Listed below are the calculated volume per atom and density of 12 crystals that contain rhodium. The calculations were done with PBE in the unnamed code. Unlike the other columns, the mean atomic mass does not come from the calculations but simply from the formula.

```
crystal              mean atomic mass (u)  volume per atom (Å³)  density (g/cm³)
KRh (P6/mmm)                           71                  20.9             5.65
La2In8Rh (P4/mmm)                     118                  25.8             7.60
Co8CuPd3Rh3Ru (P1)                     79                  12.8            10.27
RhGe (rock salt)                       88                  16.2             8.99
PdRh (rock salt)                      105                  17.1            10.19
PtRh2 (R-3m)                          134                  14.6            15.17
Al2Rh (Cmmm)                           52                  17.0             5.12
TaRh (P6_3/mmc)                       142                  21.5            10.97
AgRhI6 (Fm-3m)                        122                  44.6             4.52
RhIr2 (P-3m1)                         162                  14.4            18.67
RhIr2 (P6_3/mmc)                      162                  14.4            18.74
CsRh2 (cubic Laves)                   113                  21.8             8.60
```

In most cases, a higher density goes together with a smaller volume per atom. A comparison of TaRh with RhGe runs against this tendency: TaRh has a higher density (10.97 g/cm³ against 8.99 g/cm³), and yet its volume per atom, 21.5 Å³, is larger than the 16.2 Å³ of RhGe. The mean atomic mass is 142 u for TaRh and 88 u for RhGe. Since density is mean atomic mass over volume per atom, this heavier average makes TaRh the denser crystal even though its atoms take up more room. Volumes calculated with PBE are usually a little larger than measured volumes. The densities are correspondingly slightly too low.